The table below lists the band gaps of 12 crystals of three elements, calculated with PBEsol+D3 in PySCF 2.15.1. The geometries were not relaxed in these calculations but taken from an earlier relaxation with PBE. The column for mean atomic mass requires no calculation of the kind described above. It is determined by the formula.

| crystal | mean atomic mass (u) | band gap (eV) |
|---|---|---|
| Si5GeN8 (R-3m) | 23.22 | 2.28 |
| SiGe5N8 (R-3m) | 35.95 | 2.00 |
| ZnGeCl6 (R-3) | 43.84 | 1.29 |
| AlGa3P4 (P-43m) | 45.01 | 1.53 |
| Al6SbAs5 (P3m1) | 54.86 | 0.51 |
| ZnPbCl6 (R-3) | 60.66 | 0.67 |
| LiInSe2 (Pna2_1) | 69.93 | 1.49 |
| AlCuTe2 (I-42d) | 86.43 | 0.96 |
| Cs5AgS3 (P-62m) | 96.51 | 0.88 |
| K2AuSb (Cmcm) | 99.23 | 0.89 |
| Cs5AgSe3 (P-62m) | 112.15 | 0.83 |
| CdHg3Te4 (P-43m) | 153.07 | 0.00 |

On the whole, the mean atomic mass is lower where the band gap is larger, though the tendency is not strict. Comparing K2AuSb with Al6SbAs5 gives a counterexample. The band gap is larger for K2AuSb (0.89 eV against 0.51 eV), while the mean atomic mass is higher (99.23 u against 54.86 u). Si5GeN8 shows the largest band gap, 2.28 eV, whereas CdHg3Te4 shows the smallest, 0.00 eV.

It is known that PBEsol+D3 tends to give band gaps below the measured values.